The table lists electron affinity, ionisation energy and minimum direct gap for 6 films with (010) faces that contain selenium. All values were calculated with LDA in SIESTA. The crystal structures were relaxed beforehand with PBE.

```
crystal,crystal structure,film,electron affinity (eV),ionisation energy (eV),minimum direct gap (eV)
Mg4Te3Se(010),Cm,11.3 Å,3.580,6.02,2.44
Ga2Se3(010),Cc,18.0 Å,4.510,5.56,1.05
Cd2HgTe2Se(010),Imm2,9.2 Å,4.392,5.42,1.03
K2Au2GeSe4(010),Fddd,14.0 Å,3.988,5.31,1.40
Bi2Sb2Te5Se(010),Cm,6.4 Å,4.537,4.95,0.53
Zn4SeS3(010),Cm,9.8 Å,3.927,6.21,2.28
```

As a rule, the entries with a larger electron affinity are those with a smaller minimum direct gap. The trend does not hold for Ga2Se3(010) and Cd2HgTe2Se(010). Although the electron affinity of Ga2Se3(010) is larger (4.510 eV versus 4.392 eV), its minimum direct gap is larger (1.05 eV versus 1.03 eV). Electron affinity ranges from 3.580 eV for Mg4Te3Se(010) up to 4.537 eV for Bi2Sb2Te5Se(010).